**Calculated transverse speed of sound, mean nearest-neighbour distance and bulk modulus of crystals of space group P-31m**

Calculations with MACE-MPA-0 in MACE give the transverse speed of sound, mean nearest-neighbour distance and bulk modulus of the 10 crystals of space group P-31m collected in the table. It should be borne in mind that such calculations say nothing about whether each of these crystals can be prepared. Some are known only on paper.

| crystal | transverse speed of sound (km/s) | mean nearest-neighbour distance (Å) | bulk modulus (GPa) |
|---|---|---|---|
| La10Sn6ICl | 1.998 | 3.2654 | 44.5 |
| AlIn5Ag6O12 | 2.319 | 2.1001 | 108.0 |
| LiInPb2O6 | 2.595 | 2.1437 | 117.1 |
| LiAlPb2O6 | 2.831 | 2.0436 | 132.8 |
| Ni2Rh7 | 3.316 | 2.6465 | 260.9 |
| ScGaCu2O4 | 3.029 | 1.9130 | 132.1 |
| PbSb2O6 | 2.561 | 2.0876 | 88.0 |
| NiAuSn2 | 1.712 | 2.6901 | 86.4 |
| Zn2Al7 | 2.371 | 2.8304 | 75.8 |
| LiGaPb2O6 | 2.627 | 2.0874 | 129.7 |

By and large, bulk modulus and transverse speed of sound rise together in this table, with a higher bulk modulus usually meaning a higher transverse speed of sound. Not every pair fits, however. For AlIn5Ag6O12 and PbSb2O6 the bulk modulus is 108.0 GPa and 88.0 GPa, and the transverse speed of sound is 2.319 km/s and 2.561 km/s, so the higher bulk modulus here goes with the lower transverse speed of sound.